Crystals of space group Fmm2 that contain boron: calculated formation energy and lattice parameter b

For 13 crystals of space group Fmm2 that contain boron, the table lists the formation energy and lattice parameter b as computed with MACE-MPA-0. I ran all calculations in MACE 0.3.16.

```
crystal,formation energy (eV/atom),b (Å)
Mn3CoB2,-0.401,7.04
MnFe2CoB2,-0.314,7.12
Fe3CoB2,-0.300,7.14
MnCoNi2B2,-0.282,7.12
CoNi3B2,-0.269,6.99
Fe3NiB2,-0.263,7.11
FeCoNi2B2,-0.261,7.08
Fe2CoNiB2,-0.254,7.04
Fe2CoPtB2,-0.206,7.17
CoNi2PtB2,-0.200,7.22
Al2B2SbP3,-0.118,7.38
CoPd3B2,-0.033,7.45
Al2B2Sb3P,0.112,7.79
```

A higher formation energy mostly goes along with a larger lattice parameter b in this set. An exception: Fe2CoNiB2 has a higher formation energy than Fe3CoB2 (-0.254 eV/atom against -0.300 eV/atom), yet its lattice parameter b of 7.04 Å is smaller than the 7.14 Å of Fe3CoB2. I find another exception in CoNi3B2 and MnFe2CoB2. With -0.269 eV/atom against -0.314 eV/atom, CoNi3B2 has the higher formation energy, but its lattice parameter b is smaller than that of MnFe2CoB2, at 6.99 Å compared with 7.12 Å. Among the crystals, 10 contain cobalt. Their mean formation energy is -0.252 eV/atom, compared with -0.090 eV/atom for the others. In terms of formation energy, Al2B2Sb3P (0.112 eV/atom) and Mn3CoB2 (-0.401 eV/atom) mark the two ends of the set.